Table of bulk moduli for crystals that contain tellurium

Here we look at 11 crystals that contain tellurium. The table shows their bulk moduli. We calculated these values with LDA, using the unnamed code. The average atomic mass is given for reference. It follows from the formula of each crystal.

| crystal | bulk modulus (GPa) | mean atomic mass (u) |
|---|---|---|
| TePt (R-3m) | 71 | 161.3 |
| LaTe (rock salt) | 66 | 133.3 |
| Bi4Te3 (R-3m) | 45 | 174.1 |
| ZrTeSe (P4/nmm) | 65 | 99.3 |
| TeO2 (Pbca) | 50 | 53.2 |
| In2Te3 (R-3m) | 49 | 122.5 |
| Bi2Te2Se (R-3m) | 41 | 150.4 |
| NiTe2 (P-3m1) | 70 | 104.6 |
| PdTe (P6_3/mmc) | 126 | 117.0 |
| TeO2 (P2_12_12_1) | 30 | 53.2 |
| YTe (rock salt) | 74 | 108.3 |

The bulk modulus and the mean atomic mass do not follow each other in any clear way. Knowing one does not tell you the other in this table. Which crystal has the highest bulk modulus? The answer is PdTe, with 126 GPa. The lowest bulk modulus is found for TeO2 (P2_12_12_1), with 30 GPa.